**Crystals of space group P-3m1: Poisson's ratio, mean nearest-neighbour distance and bulk modulus**

Each row is one of 16 crystals of space group P-3m1, with its calculated Poisson's ratio, mean nearest-neighbour distance and bulk modulus. The method was SevenNet-0, and the program was SevenNet.

| crystal | Poisson's ratio | mean nearest-neighbour distance (Å) | bulk modulus (GPa) |
|---|---|---|---|
| Hf2CN4 | 0.406 | 1.719 | 160.1 |
| AlInCu2O4 | 0.376 | 1.919 | 138.5 |
| Ba3V2CdO9 | 0.324 | 2.102 | 114.4 |
| WMo2N3 | 0.345 | 2.187 | 373.5 |
| Nb8CN7 | 0.356 | 2.204 | 306.6 |
| Hf2MoN3 | 0.435 | 2.215 | 270.2 |
| Nb8C7N | 0.359 | 2.232 | 293.0 |
| Be2AlNi3 | 0.417 | 2.277 | 186.1 |
| BeAl2Ni3 | 0.412 | 2.395 | 171.1 |
| AlNi4As3 | 0.435 | 2.408 | 133.2 |
| LiNbS2 | 0.300 | 2.507 | 65.3 |
| La2NbCrGe6 | 0.334 | 2.671 | 91.7 |
| CuPdSn2 | 0.419 | 2.688 | 89.7 |
| Y2S3 | 0.376 | 2.720 | 66.6 |
| Li5Al4 | 0.318 | 2.736 | 38.8 |
| BaGa3Sn2 | 0.438 | 3.022 | 32.4 |

The mean nearest-neighbour distance does not follow the Poisson's ratio in any clear way. Of the crystals, 4 contain niobium. Their mean Poisson's ratio is 0.337, against 0.392 for the others. Hf2MoN3 and BaGa3Sn2 match in Poisson's ratio (0.435, 0.438) but not in mean nearest-neighbour distance (2.215 Å, 3.022 Å). The Poisson's ratio of BaGa3Sn2 is the highest here, at 0.438. That of LiNbS2 is the lowest, at 0.300.